Crystals that contain scandium compared by volume per atom, minimum direct gap and effective hole mass

Here we turn to 10 crystals that contain scandium. Their volume per atom, minimum direct gap and effective hole mass, as calculated with optB88-vdW in CP2K, are listed in the table that follows. Calculations of this kind do not tell us whether all of these crystals can actually be made, and some of them exist only on paper.

```
crystal,volume per atom (Å³),minimum direct gap (eV),hole mass (mₑ)
ScGaN2 (P3m1),13.201,2.11,2.28
Sc2AlInN4 (P3m1),13.918,1.91,0.81
ScInN2 (R-3m),12.307,1.33,0.43
Sc2TeSe2 (R3m),26.244,1.11,0.43
Sc5In2N7 (C2/m),11.936,1.00,0.50
CaScBiTe2Se2 (P2/m),30.408,0.97,0.42
ScPbAsI2 (P-6m2),41.739,0.90,0.79
Sc2Ge2Te5 (P-3m1),29.736,0.88,0.74
CaYScTe2Se2 (P2/m),29.571,0.65,0.29
YSc2AlN4 (Pmmm),11.613,0.40,0.38
```

The table suggests that the minimum direct gap generally follows the effective hole mass: crystals whose effective hole mass is larger mostly have a minimum direct gap that is larger too. Looking closely, ScPbAsI2 and ScInN2 do not fit the pattern. The effective hole mass is 0.79 mₑ for ScPbAsI2 and 0.43 mₑ for ScInN2, while the minimum direct gap is 0.90 eV for ScPbAsI2 and 1.33 eV for ScInN2, so the minimum direct gap of ScPbAsI2 is smaller.